Computed elastic constant C12, shear modulus and Poisson's ratio of crystals that contain antimony

Calculated with PBEsol in VASP, the elastic constant C12, shear modulus and Poisson's ratio of 12 crystals that contain antimony are collected in the table below.

| crystal | C12 (GPa) | shear modulus (GPa) | Poisson's ratio |
|---|---|---|---|
| Na6BiSb (P-6m2) | 15.0 | 11.97 | 0.2417 |
| Na3SbSe4 (I-43m) | 15.3 | 5.52 | 0.3860 |
| GaHgSbTe (R3m) | 29.4 | 21.07 | 0.3012 |
| ZnAlSbSe (R3m) | 35.1 | 27.23 | 0.2866 |
| AlIn3Sb2P2 (R3m) | 38.8 | 24.36 | 0.3035 |
| In4SbP3 (I-42m) | 46.5 | 28.59 | 0.2919 |
| AlBSbN (R3m) | 64.1 | 57.38 | 0.2865 |
| YAgSb2 (P4/nmm) | 65.1 | 38.16 | 0.2839 |
| ScAlSb2 (P4/mmm) | 73.0 | 24.05 | 0.3398 |
| Fe3Sb (Cu3Au type) | 114.5 | 45.65 | 0.3419 |
| Pd7Sb (Fm-3m) | 177.6 | 44.32 | 0.3931 |
| Ir7Sb (Fm-3m) | 244.9 | 172.77 | 0.2808 |

The highest shear modulus in the table belongs to Ir7Sb (172.77 GPa), the lowest to Na3SbSe4 (5.52 GPa). In most cases, the crystals whose elastic constant C12 is higher also have a higher shear modulus. Against the tendency, ScAlSb2 has a higher elastic constant C12 than In4SbP3 (73.0 GPa against 46.5 GPa) and still a shear modulus that is lower, 24.05 GPa against 28.59 GPa.